**Table of volume per atom and density for crystals that contain lead**

Here we collect calculated volume per atom and density for 13 crystals that contain lead. The calculations used rSCAN and were run in VASP 6.6.1. No calculation was needed for the mean atomic mass, since it follows from the formula.

```
crystal,structure,volume per atom (Å³),mean atomic mass (u),density (g/cm³)
AlPb3,Cu3Au type,28.503,162,9.446
HfSnPb2O6,P4mm,13.795,81,9.722
ZrNb2Pb3O9,P4/mmm,13.776,70,8.379
HfTiPb2O6,P4/mmm,13.002,74,9.410
GePb3C2,Cm,22.605,120,8.794
ZrSnPb2O6,P4mm,14.038,72,8.521
SiPbP2,I-42d,22.641,74,5.450
Pb4Se3S,Pm-3m,28.598,137,7.968
SnPb3Se4,P4/mmm,28.781,132,7.617
AlPb,P4/mmm,24.900,117,7.809
MgHgPb3Te5,R3m,31.955,148,7.714
Al3Pb,Cu3Au type,21.035,72,5.687
ZrTiPb2O6,I4mm,13.453,65,8.017
```

Of all the crystals listed, MgHgPb3Te5 has the largest volume per atom, at 31.955 Å³. The smallest value belongs to HfTiPb2O6, at 13.002 Å³. The volume per atom and the mean atomic mass tend to go together in this table: a larger volume per atom usually comes with a higher mean atomic mass. The trend does not hold for ZrNb2Pb3O9 and HfTiPb2O6. The volume per atom is 13.776 Å³ for ZrNb2Pb3O9 and 13.002 Å³ for HfTiPb2O6, while the mean atomic mass is 70 u and 74 u respectively, so the mean atomic mass of ZrNb2Pb3O9 is lower. Another exception is found for SnPb3Se4 and AlPb3. With 28.781 Å³, SnPb3Se4 has a larger volume per atom than AlPb3 with 28.503 Å³, while the mean atomic mass of SnPb3Se4 (132 u) is lower than that of AlPb3 (162 u). Of the crystals in the table, 5 contain oxygen. Their mean volume per atom is 13.613 Å³, while the others average 26.127 Å³.